## Density, minimum direct gap and mean nearest-neighbour distance for a set of crystals that contain selenium

We report here the density, minimum direct gap and mean nearest-neighbour distance of 11 crystals that contain selenium. Each value comes from a PBEsol calculation run in SIESTA.

| crystal | density (g/cm³) | minimum direct gap (eV) | mean nearest-neighbour distance (Å) |
|---|---|---|---|
| Pb2SeS (Pmmn) | 7.906 | 0.3 | 2.9829 |
| Ge4SnTe2Se3 (R3m) | 5.928 | 0.4 | 2.8112 |
| ZnCd2Se3 (P3m1) | 5.435 | 0.7 | 2.5604 |
| Cs2TiCu2Se4 (P4_2/mcm) | 5.255 | 1.7 | 2.6953 |
| MgSnSe2 (R-3m) | 5.192 | 0.5 | 2.8374 |
| ZnCd3Se2S2 (Cmm2) | 5.107 | 0.9 | 2.4647 |
| NaLaTeSe (R3m) | 5.002 | 2.2 | 3.0817 |
| Y2Se3 (Immm) | 4.875 | 1.7 | 2.8271 |
| MgZnCdSe3 (P3m1) | 4.675 | 1.1 | 2.5318 |
| NaYSe2 (R-3m) | 4.478 | 2.7 | 2.8881 |
| Mg3Zn3Se2S4 (P3m1) | 3.407 | 1.8 | 2.4150 |

At the upper end of the minimum direct gap column stands NaYSe2 with 2.7 eV. At the lower end stands Pb2SeS with 0.3 eV. The minimum direct gap and the density tend to move in opposite directions: a larger minimum direct gap usually comes with a lower density. Against this trend, Cs2TiCu2Se4 has a larger minimum direct gap than ZnCd3Se2S2 (1.7 eV versus 0.9 eV), and still the density of Cs2TiCu2Se4 is higher: 5.255 g/cm³ against 5.107 g/cm³.